Effective electron mass, minimum direct gap and density of crystals that contain selenium: calculated values

The table below lists the effective electron mass, minimum direct gap and density of 9 crystals that contain selenium, as they were calculated with HSE06 in VASP.

| crystal | electron mass (mₑ) | minimum direct gap (eV) | density (g/cm³) |
|---|---|---|---|
| CaSe (CsCl type) | 0.42 | 1.6 | 4.109 |
| Na2CdSnSe3S (Cm) | 0.23 | 2.0 | 3.812 |
| SrSe (CsCl type) | 0.39 | 2.2 | 5.039 |
| Be4Te3Se (P-4m2) | 0.35 | 2.6 | 4.938 |
| CdCuAgSiSe4 (I-4) | 0.14 | 1.4 | 5.380 |
| Na2AlBSe4 (I-4) | 0.23 | 3.7 | 3.610 |
| AgAu2PSe4 (I-42m) | 0.05 | 0.4 | 7.111 |
| HgPbSeS (P3m1) | 0.19 | 1.3 | 6.642 |
| MgSe (wurtzite) | 0.21 | 3.6 | 3.263 |

Of all the crystals listed, Na2AlBSe4 had the largest minimum direct gap and AgAu2PSe4 the smallest. Crystals with a higher density tended to have a smaller minimum direct gap. An exception was found in SrSe and CaSe. Although the density was higher for SrSe (5.039 g/cm³) than for CaSe (4.109 g/cm³), the minimum direct gap of SrSe was larger: 2.2 eV against 1.6 eV.